The band gaps of crystals that contain calcium

This section turns to 8 crystals that contain calcium, whose band gaps were computed with LDA (VWN) as implemented in FLEUR and are listed in the table that follows. The geometries were not relaxed anew here, but taken from an earlier relaxation with PBEsol. Whereas the other quantities were calculated, the mean atomic mass is obtained directly from the formula of each crystal.

```
crystal                mean atomic mass (u)  band gap (eV)
CaZnAsI (Pmm2)                         76.8           0.94
CaRu2P2 (I4/mmm)                       60.8           0.00
CaPbSb4O12 (P-31m)                     51.5           2.40
CaMgGe (half-Heusler)                  45.7           0.71
BaCaZr2O6 (P4/mmm)                     45.6           3.18
CaZn2Si2 (P4/nmm)                      45.4           0.00
BaCaTi2O6 (P4mm)                       36.9           1.72
Ca3NCl3 (Pm-3m)                        34.4           1.30
```

A close match in mean atomic mass does not guarantee a similar band gap: CaMgGe and BaCaZr2O6, with 45.7 u and 45.6 u, have a band gap of 0.71 eV and 3.18 eV respectively. For the crystals considered here, knowing the mean atomic mass says little about the band gap, as no consistent relation between them can be seen. Taken as a group, the 3 crystals that contain oxygen show a mean band gap of 2.43 eV, compared with 0.59 eV for the others.